For 9 crystals that contain iridium, we calculated formation energy and mean nearest-neighbour distance with HSE06 as implemented in the unnamed plane-wave code, and the results are collected below.

<table>
<tr><th>crystal</th><th>structure</th><th>formation energy (eV/atom)</th><th>mean nearest-neighbour distance (Å)</th></tr>
<tr><td>In2Ir</td><td>I4/mcm</td><td>-0.27</td><td>2.77</td></tr>
<tr><td>Ir3Ru3W2</td><td>P-6m2</td><td>-0.36</td><td>2.68</td></tr>
<tr><td>Zr3Mn3Ir3SiGe2</td><td>Imm2</td><td>-0.32</td><td>2.65</td></tr>
<tr><td>Ni2Ir7</td><td>P-31m</td><td>0.10</td><td>2.61</td></tr>
<tr><td>Ti3Ir</td><td>Pm-3n</td><td>-0.61</td><td>2.56</td></tr>
<tr><td>VIr2W</td><td>Imma</td><td>-0.43</td><td>2.54</td></tr>
<tr><td>NiIrGe2</td><td>Pmc2_1</td><td>-0.41</td><td>2.38</td></tr>
<tr><td>NiIrSi2</td><td>Pmm2</td><td>-0.60</td><td>2.35</td></tr>
<tr><td>Ir3SnO8</td><td>Immm</td><td>-0.93</td><td>1.97</td></tr>
</table>

For the formation energy, the extremes are Ni2Ir7 (0.10 eV/atom) and Ir3SnO8 (-0.93 eV/atom). There is a clear tendency in the table for a larger mean nearest-neighbour distance to come with a higher formation energy. The tendency does not hold for Ir3Ru3W2 compared with Ni2Ir7. Although the mean nearest-neighbour distance of Ir3Ru3W2 is larger, at 2.68 Å against 2.61 Å, its formation energy of -0.36 eV/atom is lower than the 0.10 eV/atom of Ni2Ir7.